Crystals that contain tantalum, computed Fermi velocity and density of states near the Fermi level

The table holds calculated Fermi velocity and density of states near the Fermi level of 8 crystals that contain tantalum. Method: optB88-vdW. Program: VASP. Before these calculations, the structures had been relaxed with PBEsol. No calculation is needed for the mean atomic mass. The formula gives it.

\begin{tabular}{lrrrr}
\hline
crystal & structure & mean Fermi velocity (×10⁵ m/s) & DOS within 0.2 eV of the Fermi level (states/eV per atom) & mean atomic mass (u) \\
\hline
HfTaC2 & P4/mmm & 8.0 & 0.269 & 95.9 \\
TaSi2 & I4/mmm & 7.5 & 0.280 & 79.0 \\
HfTaC2 & R-3m & 7.4 & 0.281 & 95.9 \\
TaC & rock salt & 9.5 & 0.318 & 96.5 \\
TaNbSi2 & Immm & 7.4 & 0.480 & 82.5 \\
TaMnB2 & Amm2 & 3.0 & 0.556 & 64.4 \\
TaMo & Cmmm & 7.1 & 0.657 & 138.4 \\
TiTa & Cmmm & 3.7 & 1.722 & 114.4 \\
\hline
\end{tabular}

Sorted by Fermi velocity, the crystals show a mostly falling density of states near the Fermi level. A crystal with a higher Fermi velocity usually has a lower density of states near the Fermi level. TaC and TaSi2 break the trend. The Fermi velocity is higher for TaC (9.5 ×10⁵ m/s) than for TaSi2 (7.5 ×10⁵ m/s). The density of states near the Fermi level is higher for TaC (0.318 states/eV per atom) than for TaSi2 (0.280 states/eV per atom). TaC has the highest Fermi velocity in the table, 9.5 ×10⁵ m/s. The lowest Fermi velocity belongs to TaMnB2, with 3.0 ×10⁵ m/s.